## On the effective hole masses of crystals of three elements

The table below lists the effective hole masses of 11 crystals of three elements, as they were calculated with PBE+D3(BJ) in VASP 6.6.1. The mean atomic mass was not a result of the calculations. It followed directly from the formula.

```json
[
  {"crystal": "Sc4Te3Se3 (P2/m)", "hole mass (mₑ)": 0.3, "mean atomic mass (u)": 80},
  {"crystal": "MgCdTe2 (R3m)", "hole mass (mₑ)": 0.4, "mean atomic mass (u)": 98},
  {"crystal": "ZrSn3S8 (P2/m)", "hole mass (mₑ)": 0.5, "mean atomic mass (u)": 59},
  {"crystal": "Al3Se2S (Cm)", "hole mass (mₑ)": 0.5, "mean atomic mass (u)": 45},
  {"crystal": "Al2SeS (Cm)", "hole mass (mₑ)": 0.5, "mean atomic mass (u)": 41},
  {"crystal": "Sn2Se3S (C2/m)", "hole mass (mₑ)": 0.6, "mean atomic mass (u)": 84},
  {"crystal": "AgSbO2 (P4mm)", "hole mass (mₑ)": 0.7, "mean atomic mass (u)": 65},
  {"crystal": "AlB7N8 (P-6m2)", "hole mass (mₑ)": 1.3, "mean atomic mass (u)": 13},
  {"crystal": "ScCuBr4 (C2/m)", "hole mass (mₑ)": 1.4, "mean atomic mass (u)": 71},
  {"crystal": "WMoTe4 (Cm)", "hole mass (mₑ)": 1.4, "mean atomic mass (u)": 132},
  {"crystal": "CuAgCl2 (P-4m2)", "hole mass (mₑ)": 2.7, "mean atomic mass (u)": 61}
]
```

Of all the crystals listed, CuAgCl2 had the largest effective hole mass and Sc4Te3Se3 the smallest. In this table, knowing the effective hole mass of a crystal said little about its mean atomic mass. Splitting the table into the 4 crystals that contain selenium and the rest gave mean values of the effective hole mass of 0.5 mₑ and 1.2 mₑ, respectively.